## Mean nearest-neighbour distance and surface energy of films with (001) faces

Calculations with PBEsol in Quantum ESPRESSO give the mean nearest-neighbour distance and surface energy of the 14 films with (001) faces shown in the table.

\begin{tabular}{lrrrr}
\hline
crystal & crystal structure & film & mean nearest-neighbour distance (Å) & surface energy (J/m²) \\
\hline
KCl(001) & rock salt & 9.3 Å & 3.100 & 0.13 \\
PbI2(001) & rutile & 11.8 Å & 3.085 & 0.19 \\
BaCl2(001) & Pnma & 9.4 Å & 3.021 & 0.27 \\
AuSn4(001) & Ccce & 13.0 Å & 2.777 & 0.61 \\
AlAs(001) & rock salt & 7.9 Å & 2.576 & 0.61 \\
La(001) & fcc & 20.4 Å & 3.545 & 0.84 \\
LaMg2Ni(001) & Cmcm & 4.1 Å & 2.689 & 1.05 \\
NiWO4(001) & P2/c & 9.8 Å & 1.845 & 1.33 \\
ScN(001) & rock salt & 20.1 Å & 2.205 & 1.35 \\
Al4GeO8(001) & C2/m & 7.6 Å & 1.787 & 1.49 \\
Ti3Sn(001) & Cmcm & 4.7 Å & 2.705 & 1.71 \\
Ti(001) & fcc & 18.3 Å & 2.814 & 1.78 \\
GeO2(001) & I4\_1/amd & 11.4 Å & 1.885 & 1.89 \\
ZrB12(001) & Fm-3m & 3.7 Å & 1.747 & 3.90 \\
\hline
\end{tabular}

The mean nearest-neighbour distance broadly runs against the surface energy: crystals whose surface energy is higher mostly have a smaller mean nearest-neighbour distance. Although the surface energy of Ti(001) is higher than that of AlAs(001) (1.78 J/m² against 0.61 J/m²), its mean nearest-neighbour distance is larger (2.814 Å against 2.576 Å). The highest surface energy, 3.90 J/m², belongs to ZrB12(001), the lowest, 0.13 J/m², to KCl(001).